Volume per atom and band gap were calculated for 13 crystals of space group Cmmm that contain oxygen with WC in SIESTA 5.4.2 and are collected below. The mean atomic mass column comes from the formula, not from the calculations.

```
crystal     volume per atom (Å³)  band gap (eV)  mean atomic mass (u)
NbSi3O8                    8.788           0.00                 25.43
Ti3VO8                    10.216           0.00                 26.88
ZrTiO4                    11.547           2.06                 33.85
SnSiO4                    10.150           1.60                 35.13
GeSnO4                    11.109           0.32                 42.56
La3Sc2TiO9                12.829           0.00                 46.57
BaSrO4                    14.966           2.49                 48.16
VWO4                      10.490           0.00                 49.80
BaSrZr2O6                 14.275           3.06                 50.34
HfGeO4                    11.097           1.32                 52.52
YTaO4                     13.126           2.61                 55.64
SrZr2PbO6                 13.902           2.92                 57.33
Lu3NbO7                   12.830           2.39                 66.35
```

In most rows a larger volume per atom goes with a larger band gap. La3Sc2TiO9 vs SnSiO4: the volume per atom of La3Sc2TiO9 is larger (12.829 Å³ vs 10.150 Å³), its band gap smaller (0.00 eV vs 1.60 eV). Contrary to the trend.